We calculated the density, volume per atom and formation energy for 13 crystals that contain indium, using PBEsol in VASP, and collected the results in the table that follows. Unlike the other columns, the mean atomic mass follows from the formula alone.

| crystal | structure | mean atomic mass (u) | density (g/cm³) | volume per atom (Å³) | formation energy (eV/atom) |
|---|---|---|---|---|---|
| In4SbAs3 | Amm2 | 100.7 | 5.61 | 29.826 | −0.145 |
| Ga2In2GeTe5 | R3m | 108.0 | 6.73 | 26.627 | −0.209 |
| Ga2In2SbAs2P | Pm | 84.0 | 5.35 | 26.036 | −0.184 |
| AlGaIn2P4 | R3m | 56.3 | 4.10 | 22.773 | −0.315 |
| In6NiCu2Ag3Au3 | R3 | 119.3 | 10.47 | 18.916 | −0.063 |
| In4AuPd3 | P3m1 | 121.9 | 10.73 | 18.873 | −0.185 |
| InBAsP | Pm | 57.9 | 5.12 | 18.763 | 0.136 |
| In2TeO2 | I4/mmm | 77.8 | 7.45 | 17.360 | −0.953 |
| TaInO2 | R-3m | 81.9 | 9.01 | 15.109 | −1.705 |
| ScIn2BiO6 | P-3m1 | 58.0 | 6.87 | 14.004 | −1.942 |
| KInSn2O6 | P4/mmm | 48.7 | 6.20 | 13.058 | −1.460 |
| Sr2VInO6 | Fm-3m | 43.7 | 5.78 | 12.559 | −2.526 |
| Li3InN2 | I4_1/amd | 27.3 | 3.95 | 11.470 | −0.182 |

There is a tendency here: where the volume per atom is larger, the mean atomic mass is usually higher too. The tendency does not hold for every pair. AlGaIn2P4 has the larger volume per atom (22.773 Å³ against 15.109 Å³ for TaInO2), yet its mean atomic mass of 56.3 u is lower than that of TaInO2, at 81.9 u.